For 11 crystals of space group Pm, the bulk modulus and mean nearest-neighbour distance were determined by calculation. The method was PET-OMat-S and the code was UPET 0.3.1.

| crystal | bulk modulus (GPa) | mean nearest-neighbour distance (Å) |
|---|---|---|
| GaIn3Sb4 | 36.6 | 2.79 |
| AlBSbAs | 67.9 | 2.28 |
| Si5Sn2C | 78.5 | 2.22 |
| CuAg4PdSn2 | 87.4 | 2.86 |
| Mg2CdCuO4 | 104.2 | 2.00 |
| Y2Al3Ga3N8 | 146.9 | 1.96 |
| Pt4SiGe3 | 149.0 | 2.46 |
| CoPdSiGe | 152.8 | 2.36 |
| HfTi2MoSi4 | 159.8 | 2.50 |
| Ta3Ir4MoSi4 | 252.8 | 2.48 |
| FeCo3B4 | 285.7 | 1.96 |

- Of the crystals considered, FeCo3B4 has the highest bulk modulus, at 285.7 GPa, whereas GaIn3Sb4 has the lowest, at 36.6 GPa.
- No clear relationship between the mean nearest-neighbour distance and the bulk modulus emerges from this table.
- Despite an almost identical mean nearest-neighbour distance, at 2.46 Å for Pt4SiGe3 and 2.48 Å for Ta3Ir4MoSi4, the two crystals differ markedly in bulk modulus: 149.0 GPa against 252.8 GPa.